Listed below are 8 point defects in crystals that contain gallium with their substitution energy and gap between filled and empty levels. All values were calculated with r2SCAN in the unnamed plane-wave code.

| crystal | crystal structure | defect | substitution energy (eV) | gap between filled and empty levels (eV) |
|---|---|---|---|---|
| GaN | zinc blende | B-doped, cell of 32 atoms | 0.4 | 2.3 |
| Al6GaP7 | Cm | Hg-doped, cell of 42 atoms | 2.8 | 0.0 |
| Ga2InAs2P | P3m1 | Zn-doped, cell of 24 atoms | 0.2 | 0.0 |
| GaIn4SbP4 | R3m | O-doped, cell of 30 atoms | -0.7 | 0.0 |
| Ga2SeS2 | I4_1md | Al-doped, cell of 30 atoms | -1.0 | 2.9 |
| Ga4SnSb2Se | I-42m | As-doped, cell of 40 atoms | -0.4 | 0.3 |
| InGaZnO4 | R3m | Cd-doped, cell of 49 atoms | 1.0 | 1.7 |
| GaAs | zinc blende | In-doped, cell of 54 atoms | 0.3 | 0.9 |

Averaged over the 3 crystals that contain phosphorus, the gap between filled and empty levels comes to 0.0 eV. The other crystals give a mean of 1.6 eV. No clear tendency is found when the substitution energy is compared with the gap between filled and empty levels in this set. The defect energies are for neutral defects, with atoms exchanged with the pure elements.